**Data set of crystals of four elements: band gap and effective hole mass**

The band gap and effective hole mass listed here for 7 crystals of four elements are calculated values. We obtained them with GLLB-SC in GPAW 26.7.0. The structures used here are not relaxed with the same method. They were relaxed earlier with LDA.

| crystal | band gap (eV) | hole mass (mₑ) |
|---|---|---|
| NaTi2BiO6 (P4mm) | 4.082 | 0.596 |
| MgCd2HgTe4 (Pm) | 1.295 | 0.204 |
| AlGaIn2P4 (Pmm2) | 2.600 | 0.267 |
| Li2NbBiO6 (R3) | 3.380 | 2.170 |
| Mg2Zn3CdSe6 (P31m) | 2.777 | 0.421 |
| SrLi2GeS4 (I-42m) | 3.664 | 0.829 |
| Sr3MgPtO6 (R-3c) | 4.426 | 2.013 |

The largest band gap here is that of Sr3MgPtO6, 4.426 eV, and the smallest is that of MgCd2HgTe4, 1.295 eV. As a rule, the effective hole mass is larger where the band gap is larger. This is a tendency, not a strict law. NaTi2BiO6 and Li2NbBiO6 go against this tendency. NaTi2BiO6 has the larger band gap of the two (4.082 eV against 3.380 eV), yet its effective hole mass (0.596 mₑ) is smaller than that of Li2NbBiO6 (2.170 mₑ). The mean band gap is 3.963 eV among the 3 crystals that contain oxygen and 2.584 eV among the others. Calculations of this kind do not tell us whether all of these crystals can actually be made. Some of them exist only on paper.